A look at elastic constant C33 and mean nearest-neighbour distance across crystals of space group R-3m

Below you'll find the elastic constant C33 and mean nearest-neighbour distance of 10 crystals of space group R-3m. Everything was calculated in UPET 0.3.1 at the PET-OMat-S level.

```
crystal	C33 (GPa)	mean nearest-neighbour distance (Å)
YGaN2	316.89	2.28
Sc3In2N5	332.58	2.29
SrHfN2	321.61	2.36
ZnFe6Si	305.73	2.41
Ni3Ag2P	299.50	2.42
Fe2AsBr	94.37	2.51
Nb7Fe6	191.52	2.58
In2Ni3Cu3	207.39	2.59
YTaP2Cl2	62.82	2.59
LaPd2Si	111.51	2.69
```

- Crystals with a higher elastic constant C33 mostly have a smaller mean nearest-neighbour distance.
- In2Ni3Cu3 and Fe2AsBr don't follow the trend. The elastic constant C33 of In2Ni3Cu3 is 207.39 GPa, that of Fe2AsBr 94.37 GPa, yet In2Ni3Cu3 has the larger mean nearest-neighbour distance: 2.59 Å against 2.51 Å.
- LaPd2Si has the largest mean nearest-neighbour distance here, 2.69 Å. At the other end is YGaN2, with 2.28 Å.